I ran PBEsol calculations in VASP 6.6.1 for 10 films with (110) faces, and the table below gives the net spin moment per atom, mean nearest-neighbour distance and density of states near the Fermi level that came out of them.

| crystal | crystal structure | film | net moment per atom (μB) | mean nearest-neighbour distance (Å) | DOS within 0.2 eV of the Fermi level (states/eV per atom) |
|---|---|---|---|---|---|
| CdCoIrSi(110) | P4mm | 6.0 Å | 0.16 | 2.4520 | 0.89 |
| MnNi(110) | CsCl type | 6.1 Å | 2.15 | 2.4320 | 0.79 |
| NiCu(110) | CsCl type | 7.9 Å | 0.14 | 2.4104 | 1.37 |
| Fe(110) | bcc | 9.9 Å | 2.30 | 2.4055 | 1.16 |
| FeNi4Pt(110) | – | 8 Å, Fe at the surface | 0.99 | 2.3939 | 1.16 |
| ScTaFeRu(110) | P4mm | 8.7 Å | 0.11 | 2.5479 | 0.86 |
| Fe2RuPb(110) | Heusler | 8.7 Å | 1.49 | 2.5043 | 1.19 |
| MnCoNi2B2(110) | Fmm2 | 5.4 Å | 0.62 | 2.0101 | 0.74 |
| Mn2AlCu(110) | Pmmm | 6.4 Å | 1.62 | 2.5559 | 0.86 |
| AlCo2Pt(110) | Pmmm | 8.5 Å | 0.72 | 2.4871 | 1.31 |

Between the net spin moment per atom and the density of states near the Fermi level I can see no clear relation in this table. The density of states near the Fermi level ranges from 0.74 states/eV per atom for MnCoNi2B2(110) up to 1.37 states/eV per atom for NiCu(110). The 3 crystals that contain manganese have a mean density of states near the Fermi level of 0.80 states/eV per atom, while the others average 1.13 states/eV per atom.